Formation energy, net spin moment per atom and volume per atom across crystals that contain titanium, computed values

The table below lists the formation energy, net spin moment per atom and volume per atom of 9 crystals that contain titanium, all calculated with PBEsol in VASP.

```
crystal	structure	formation energy (eV/atom)	net moment per atom (μB)	volume per atom (Å³)
Sc2TiNbAg4	Pmm2	0.013	0.170	17.7
TiIn2	P4/mmm	-0.081	0.161	23.8
Ti2Co12P7	P-6	-0.831	0.227	10.9
Ti3CrMo2N6	P-6	-1.087	0.036	10.0
TiAl2BiO6	R32	-2.439	0.100	10.1
LiTiV2O6	Cm	-2.566	0.300	10.3
Ba2TiReO6	Fm-3m	-2.721	0.035	12.7
TiTaO4	Pmn2_1	-2.950	0.059	11.1
Hf2TiVO8	C2/m	-3.145	0.083	11.2
```

Knowing the formation energy of a crystal in this table tells you little about its volume per atom. TiIn2 has the largest volume per atom in the table, at 23.8 Å³, and Ti3CrMo2N6 has the smallest volume per atom, at 10.0 Å³. Of the crystals in the table, 5 contain oxygen. Their mean volume per atom is 11.1 Å³, while the others have a mean of 15.6 Å³.